The density of states near the Fermi level and Fermi velocity of crystals that contain nitrogen from calculation

For each of 10 crystals that contain nitrogen, the table gives the density of states near the Fermi level and Fermi velocity as calculated with PBEsol in GPAW. For the structures, I used the result of a relaxation with PBE done before these runs.

\begin{tabular}{lrrr}
\hline
crystal & structure & DOS within 0.2 eV of the Fermi level (states/eV per atom) & mean Fermi velocity (×10⁵ m/s) \\
\hline
ZrMoN2 & P4/mmm & 0.66 & 4.866 \\
TiN & rock salt & 0.42 & 7.112 \\
NbRuN2 & P3m1 & 0.40 & 5.270 \\
GaInAsN & P3m1 & 0.32 & 4.059 \\
TiPbN2 & R-3m & 0.16 & 3.055 \\
MoN & I4/mmm & 0.50 & 4.540 \\
Ni2BrN & P3m1 & 1.01 & 2.264 \\
HfNbN2 & P-6m2 & 0.35 & 4.566 \\
Mn2NCl & R-3m & 0.64 & 2.580 \\
HfWN2 & P-6m2 & 0.16 & 2.629 \\
\hline
\end{tabular}

Across the table, the density of states near the Fermi level and the Fermi velocity vary without a clear pattern between them. Of the crystals in the table, TiN has the highest Fermi velocity, at 7.112 ×10⁵ m/s, and Ni2BrN has the lowest Fermi velocity, at 2.264 ×10⁵ m/s.